**Crystals that contain oxygen: band gaps**

Below are calculated band gaps for 7 crystals that contain oxygen. Method: mBJ, program: VASP. All structures come from an earlier relaxation with PBEsol. Mean atomic mass is listed for reference. It follows from the formula.

```
crystal	structure	band gap (eV)	mean atomic mass (u)
LuTaGe2O6	Fm-3m	2.361	59.7
GeSnO4	Cmmm	2.917	42.6
Sn2As2O7	P2_1/c	3.052	45.4
ZrTiO4	I-4m2	3.128	33.8
PbZrO3	cubic perovskite	3.486	69.3
HfSiO4	I-4m2	5.402	45.1
NaTaO3	R-3	6.121	50.4
```

NaTaO3 has the largest band gap in the table at 6.121 eV, and LuTaGe2O6 the smallest at 2.361 eV. Sorting by mean atomic mass tells little about band gap. The two look unrelated in this set. Look at Sn2As2O7 and HfSiO4: mean atomic mass of 45.4 u and 45.1 u, nearly equal, band gap of 3.052 eV and 5.402 eV, clearly not.